Ionisation energy, minimum direct gap and electron affinity of films with (010) faces

The table below lists the ionisation energy, minimum direct gap and electron affinity of 9 films with (010) faces. I calculated all values with r2SCAN+D3(BJ) in the unnamed code. The crystal structures come from an earlier relaxation with PBEsol.

| crystal | crystal structure | film | ionisation energy (eV) | minimum direct gap (eV) | electron affinity (eV) |
|---|---|---|---|---|---|
| Sc3AlN4(010) | C2/m | 6.2 Å | 3.59 | 1.7 | 2.21 |
| RbTlTe(010) | Pnma | 7.7 Å | 3.97 | 1.4 | 2.60 |
| AlGaIn2As3P(010) | Cm | 10.3 Å | 5.34 | 1.5 | 4.17 |
| AlGa2In3As3P3(010) | Cm | 6.1 Å | 5.44 | 0.7 | 4.77 |
| GaInN2(010) | Cm | 6.7 Å | 5.67 | 1.2 | 4.48 |
| MgZnCdO3(010) | Cm | 5.0 Å | 5.70 | 2.1 | 3.80 |
| GeSn2N4(010) | P2_1/m | 6.6 Å | 6.07 | 0.7 | 5.37 |
| CaZrS3(010) | Pnma | 3.7 Å | 6.45 | 2.6 | 3.93 |
| CdSbS2Br(010) | C2/m | 3.9 Å | 6.49 | 2.9 | 3.63 |

- In most cases, the crystals whose minimum direct gap is larger are those whose electron affinity is smaller.
- Among the exceptions I count CaZrS3(010) and RbTlTe(010). Here the crystal with the larger minimum direct gap, CaZrS3(010) (2.6 eV against 1.4 eV), has the larger electron affinity (3.93 eV against 2.60 eV).
- No crystal in the table has an electron affinity above that of GeSn2N4(010) (5.37 eV) or below that of Sc3AlN4(010) (2.21 eV).
- I split the table into the 3 crystals that contain indium and the remaining ones. Their mean electron affinities are 4.47 eV and 3.59 eV.